The table lists the calculated electron affinity, ionisation energy and band gap of 8 films with (001) faces. All values were obtained with r2SCAN in VASP. Prior to these calculations, all structures had been relaxed with PBEsol.

| crystal | crystal structure | film | electron affinity (eV) | ionisation energy (eV) | band gap (eV) |
|---|---|---|---|---|---|
| MgS(001) | rock salt | 10.4 Å | 2.2 | 5.8 | 3.6 |
| ZrGeSeO3(001) | – | 10 Å, Se at the surface | 4.4 | 5.1 | 0.6 |
| RhAsTe(001) | – | 12 Å, As at the surface | 4.7 | 4.9 | 0.2 |
| Rh4As3PTe4(001) | – | 12 Å, P at the surface | 4.7 | 4.9 | 0.2 |
| SrS(001) | rock salt | 12.0 Å | 1.9 | 4.7 | 2.9 |
| SiGe7(001) | C2/m | 8.0 Å, H-capped | 3.2 | 4.6 | 1.4 |
| SnTe(001) | rock salt | 18.9 Å | 3.6 | 4.0 | 0.4 |
| ScN(001) | rock salt | 9.0 Å | 3.3 | 3.6 | 0.4 |

The mean band gap amounts to 0.3 eV for the 3 crystals that contain tellurium and to 1.8 eV for all other crystals in the table. The band gaps and electron affinities in the table are broadly anticorrelated: crystals with a larger band gap mostly show a smaller electron affinity. This trend is not followed by ZrGeSeO3(001) and ScN(001). For ZrGeSeO3(001), the band gap is 0.6 eV and the electron affinity is 4.4 eV, while for ScN(001) they are 0.4 eV and 3.3 eV. Thus the band gap of ZrGeSeO3(001) is larger, but its electron affinity is larger.